For this report, 17 crystals of four elements were studied. Their mean nearest-neighbour distance and formation energy, as calculated with PBEsol in Quantum ESPRESSO, are shown in the table.

| crystal | structure | mean nearest-neighbour distance (Å) | formation energy (eV/atom) |
|---|---|---|---|
| Al6GaBN8 | F-43m | 1.81 | -1.2268 |
| HfSi2GeO8 | P-1 | 1.81 | -2.6325 |
| Mn2CdGeO6 | P-3m1 | 1.93 | -1.3957 |
| TiZn2SnO6 | R3 | 1.96 | -2.0055 |
| SrZrFe2O6 | R32 | 1.98 | -2.1994 |
| CaLa2FeO6 | R-3 | 2.02 | -2.7823 |
| Sr2ScNbO6 | Pmm2 | 2.09 | -3.1762 |
| ZrSn2Pb3O9 | Amm2 | 2.10 | -1.8368 |
| Nb3SnPb2O9 | P4/mmm | 2.18 | -2.0470 |
| Mg2NbBiN4 | I-4m2 | 2.20 | -0.4686 |
| TaNb2CN2 | P3m1 | 2.21 | -1.0244 |
| CdCu2GeS4 | Ama2 | 2.28 | -0.3470 |
| Zn3Cd2Se2S3 | R3m | 2.40 | -0.6631 |
| Zn2CdHgSe4 | P3m1 | 2.51 | -0.4868 |
| Al3In2Sb2As3 | Cm | 2.54 | -0.2131 |
| CdHgTeS | R3m | 2.60 | -0.2558 |
| Hf2TiTaSi4 | Pmmm | 2.62 | -0.4808 |

There is a general tendency for the formation energy and the mean nearest-neighbour distance to rise together, so a higher formation energy usually comes with a larger mean nearest-neighbour distance. Al6GaBN8 and Sr2ScNbO6 go against this tendency. Al6GaBN8 has the higher formation energy of the two (-1.2268 eV/atom against -3.1762 eV/atom), but its mean nearest-neighbour distance (1.81 Å) is smaller than that of Sr2ScNbO6 (2.09 Å).